# Results for films with (100) faces: electron affinity and minimum direct gap

Each of the 10 films with (100) faces below is given with its electron affinity and minimum direct gap. These were calculated with HSEsol in VASP. All calculations start from structures relaxed with r2SCAN.

```
crystal          crystal structure    film  electron affinity (eV)  minimum direct gap (eV)
AlIn2As3(100)                I-4m2   6.3 Å                    4.56                      1.4
SrBiIO2(100)                  Cmcm   8.8 Å                    4.39                      1.9
Al4InSb4P(100)                 I-4  19.2 Å                    4.27                      1.1
ScIn2N3(100)                Cmc2_1  16.0 Å                    4.04                      2.4
Sc2GeTe4(100)                I-4m2   8.7 Å                    3.96                      1.1
HfTiO4(100)                  I-4m2   5.8 Å                    3.64                      4.4
MgZn3CdSe5(100)               Imm2   4.1 Å                    3.26                      3.1
Sr2TiSnO6(100)                I4/m  11.2 Å                    3.26                      4.2
YSc2InN4(100)               I4/mmm   9.3 Å                    2.27                      2.1
BeO(100)                  P4_2/mnm  11.5 Å                    0.96                      7.2
```

Averaged over the 4 crystals that contain oxygen, the minimum direct gap is 4.4 eV. For the others it is 1.9 eV. In general, the larger the electron affinity, the smaller the minimum direct gap. An exception is HfTiO4(100). It has a larger electron affinity than YSc2InN4(100) (3.64 eV and 2.27 eV), yet a larger minimum direct gap (4.4 eV and 2.1 eV).